On the maximum atomic spin moment and density of states near the Fermi level of point defects in crystals that contain oxygen

This table collects calculated values of maximum atomic spin moment and density of states near the Fermi level for 7 point defects in crystals that contain oxygen. The calculations used PBE as implemented in Quantum ESPRESSO 7.5. The structures used here come from an earlier relaxation with PBEsol.

\begin{tabular}{lrrrr}
\hline
crystal & crystal structure & defect & max. spin moment of an atom (μB) & DOS within 0.4 eV of the Fermi level (states/eV per atom) \\
\hline
Ba2MnFeO6 & P4/mmm & 16.7\% F & 3.002 & 0.24 \\
NbV3O8 & Cmmm & V vacancy (site 2 of 2), cell of 23 atoms & 0.528 & 0.32 \\
Sr2TiRuO6 & P4/mmm & 8.33\% N & 0.035 & 0.15 \\
CoPtO2 & R-3m & 25\% Cu & 0.644 & 0.40 \\
Hf2TiVO8 & Cmm2 & V-on-Hf antisite (site 2 of 2), cell of 24 atoms & 0.893 & 0.32 \\
MgCoO2 & R-3m & 25\% Bi & 2.339 & 0.32 \\
BaCoO3 & P6\_3/mmc & Ba vacancy, cell of 29 atoms & 0.946 & 0.41 \\
\hline
\end{tabular}

Among these crystals, Ba2MnFeO6 with 16.7% F reaches the largest maximum atomic spin moment. The crystal with the smallest maximum atomic spin moment is Sr2TiRuO6 with 8.33% N. Within this set, knowing the maximum atomic spin moment of a crystal says little about its density of states near the Fermi level.